# Crystals of space group R3m compared by mean nearest-neighbour distance, maximum zone-centre phonon frequency without LO shift and formation energy

The table below lists the mean nearest-neighbour distance, maximum zone-centre phonon frequency without LO shift and formation energy of 14 crystals of space group R3m. I calculated all values with PET-OMat-S in UPET.

| crystal | mean nearest-neighbour distance (Å) | max. phonon at Γ, no LO shift (cm⁻¹) | formation energy (eV/atom) |
|---|---|---|---|
| Ge3Pb3C2 | 2.316 | 691 | 0.585 |
| Al2Au2C3 | 2.019 | 646 | 0.781 |
| Al2Ga3Sb2N3 | 2.113 | 637 | -0.275 |
| In2B3Sb5 | 2.440 | 584 | 0.386 |
| AlBSbAs | 2.247 | 583 | 0.031 |
| In5Sb4N | 2.667 | 462 | 0.125 |
| NbSn2B | 2.523 | 436 | 0.210 |
| Al5NiRu | 2.604 | 358 | -0.229 |
| ZnPbS2 | 2.489 | 293 | -0.532 |
| Al3AsS3 | 2.435 | 291 | -0.088 |
| Hg2PCl | 2.576 | 287 | -0.194 |
| GaInBiAs | 2.614 | 222 | -0.106 |
| Ni3IrSn4 | 2.638 | 216 | -0.103 |
| ZnCdTeSe | 2.584 | 194 | -0.560 |

Crystals with a higher maximum zone-centre phonon frequency without LO shift mostly turn out to have a smaller mean nearest-neighbour distance. The tendency does not hold for In5Sb4N compared with Hg2PCl. Although the maximum zone-centre phonon frequency without LO shift of In5Sb4N is higher (462 cm⁻¹ against 287 cm⁻¹), its mean nearest-neighbour distance, 2.667 Å, is larger than the 2.576 Å of Hg2PCl. Of all the crystals in the table, In5Sb4N has the largest mean nearest-neighbour distance, 2.667 Å. The smallest mean nearest-neighbour distance, 2.019 Å, belongs to Al2Au2C3.